## Data: maximum gap near the Fermi level and substitution energy of tellurium-doped crystals that contain arsenic

The table lists maximum gap near the Fermi level and substitution energy for 10 tellurium-doped crystals that contain arsenic, calculated with PBEsol in GPAW.

```
crystal      crystal structure                                                                defect  max. gap near the Fermi level (eV)  substitution energy (eV)
Al3In2As3P2                R3m                                            Te-doped, cell of 30 atoms                                0.57                     1.049
As2S3                        –                                     Te-doped, sheet, cell of 20 atoms                                1.98                     0.540
AlGaSbAs                   R3m                                            Te-doped, cell of 28 atoms                                0.39                     0.792
AlGa2As3                  Imm2  Te-doped, +0.75% biaxial strain in the (001) plane, cell of 30 atoms                                0.78                     0.959
Al2Ga2SbAs3               Pmm2                                            Te-doped, cell of 32 atoms                                0.53                     0.279
Sr4As2O                 I4/mmm                                            Te-doped, cell of 35 atoms                                1.20                    -0.043
Al6Sb5As                    Pm                                            Te-doped, cell of 24 atoms                                0.74                     0.354
AlAs               zinc blende                                            Te-doped, cell of 32 atoms                                1.12                     1.119
Al4SbAs2P                   Pm                                            Te-doped, cell of 32 atoms                                1.04                     0.327
WAsBr                        –                                     Te-doped, sheet, cell of 36 atoms                                0.70                    -0.145
```

The largest maximum gap near the Fermi level belongs to Te-doped As2S3, at 1.98 eV. The smallest belongs to Te-doped AlGaSbAs, at 0.39 eV. No clear connection between maximum gap near the Fermi level and substitution energy is apparent here. The mean maximum gap near the Fermi level is 0.74 eV among the 7 crystals that contain aluminium and 1.29 eV among the others. Defect energies are for neutral defects, with atoms exchanged with the pure elements.